### Films with (001) faces and their calculated mean nearest-neighbour distance and surface energy

The following table summarises the mean nearest-neighbour distance and surface energy obtained so far for 8 films with (001) faces. Every value comes from a calculation with MEAM, run in LAMMPS.

| crystal | crystal structure | film | mean nearest-neighbour distance (Å) | surface energy (J/m²) |
|---|---|---|---|---|
| NbC(001) | rock salt | 11.2 Å | 2.226 | 2.467 |
| Ni(001) | fcc | 8.7 Å | 2.473 | 1.936 |
| NiCu2(001) | I4/mmm | 10.6 Å | 2.507 | 1.394 |
| Fe2Ni(001) | I4/mmm | 16.6 Å | 2.519 | 2.469 |
| CoPt(001) | C2/m | 8.8 Å | 2.559 | 2.473 |
| Rh(001) | fcc | 15.2 Å | 2.687 | 2.906 |
| Pd(001) | fcc | 9.8 Å | 2.727 | 1.735 |
| Pt(001) | fcc | 9.9 Å | 2.745 | 2.273 |

As far as this table shows, the mean nearest-neighbour distance and the surface energy vary independently of each other. Although the mean nearest-neighbour distance of NiCu2(001) (2.507 Å) is very close to that of Fe2Ni(001) (2.519 Å), the two differ clearly in surface energy, with 1.394 J/m² against 2.469 J/m². The mean surface energy of the 3 crystals that contain nickel is 1.933 J/m². The crystals that remain have a mean surface energy of 2.371 J/m². The highest surface energy in the table belongs to Rh(001) (2.906 J/m²), and the lowest to NiCu2(001) (1.394 J/m²).